Band gaps of crystals of two elements

This entry holds the band gaps of 16 crystals of two elements, as calculated with LDA in GPAW. The structures used here come from earlier relaxations with HSE06. The mean atomic mass is not a calculated result. It follows directly from the formula.

| crystal | structure | mean atomic mass (u) | band gap (eV) |
|---|---|---|---|
| ZnS | rock salt | 49 | 0.00 |
| MgS | zinc blende | 28 | 3.10 |
| GaN | wurtzite | 42 | 2.09 |
| SiSn | P6_3mc | 73 | 0.26 |
| TeO2 | P2_12_12_1 | 53 | 3.00 |
| CdP2 | Pna2_1 | 58 | 1.31 |
| Ga2S3 | Cc | 47 | 1.54 |
| GeO2 | Pbcn | 35 | 2.05 |
| ZrO2 | rutile | 41 | 3.52 |
| GaP | wurtzite | 50 | 1.23 |
| GeO2 | P4_12_12 | 35 | 3.50 |
| SiO2 | P4_12_12 | 20 | 6.13 |
| GeO2 | P3_121 | 35 | 3.44 |
| ZrO2 | fluorite | 41 | 3.27 |
| ZrO2 | I4_1/amd | 41 | 3.85 |
| ZnS | zinc blende | 49 | 1.86 |

The band gap is largest for SiO2, with 6.13 eV, and smallest for ZnS (rock salt), with 0.00 eV. In most pairs of crystals, the one with the larger band gap has the lower mean atomic mass.

Compare ZrO2 (I4_1/amd) and MgS: band gap 3.85 eV and 3.10 eV, mean atomic mass 41 u and 28 u. Here the crystal with the larger band gap has the higher mean atomic mass, against the trend. The 8 crystals that contain oxygen have a mean band gap of 3.59 eV, the others one of 1.42 eV.